Below are minimum direct gaps of 12 crystals that contain tin. None of the values is measured. They were computed in GPAW with TASK. Structure relaxation used a different method: r2SCAN. The mean atomic mass column needs no calculation. The formula alone fixes it.

```
crystal       structure  minimum direct gap (eV)  mean atomic mass (u)
SiSn2              P3m1                     0.18                  88.5
Zn2Sn2SbAsP2         P1                     0.98                  78.4
Cu2HgSnS4         I-42m                     0.34                  71.8
HfTiSn2S8          C2/m                     0.89                  60.0
Ba2TiSnO6        P4/mmm                     2.85                  53.7
Zn2GeSnO6            R3                     2.89                  41.8
TiGe2SnO6         Fm-3m                     2.76                  40.8
TiGeSn2O8          Cmm2                     3.02                  40.5
Si7Sn              Amm2                     0.81                  39.4
SiGeSn2O8           I-4                     3.28                  38.8
SrAl2SnO6         I-42m                     1.98                  35.6
Si3SnO8            Cmmm                     5.48                  27.6
```

The minimum direct gap and the mean atomic mass tend to move in opposite directions. Crystals with a larger minimum direct gap mostly have a lower mean atomic mass. Not every pair fits. For Ba2TiSnO6, the minimum direct gap is 2.85 eV, larger than the 0.81 eV of Si7Sn. Its mean atomic mass of 53.7 u is higher than the 39.4 u of Si7Sn. Zn2GeSnO6 and SrAl2SnO6 form another exception. Zn2GeSnO6 has the larger minimum direct gap, at 2.89 eV against 1.98 eV. Yet its mean atomic mass is higher, at 41.8 u against 35.6 u. These are calculated crystals. Some have not been made and exist only on paper. The calculations do not show which can be.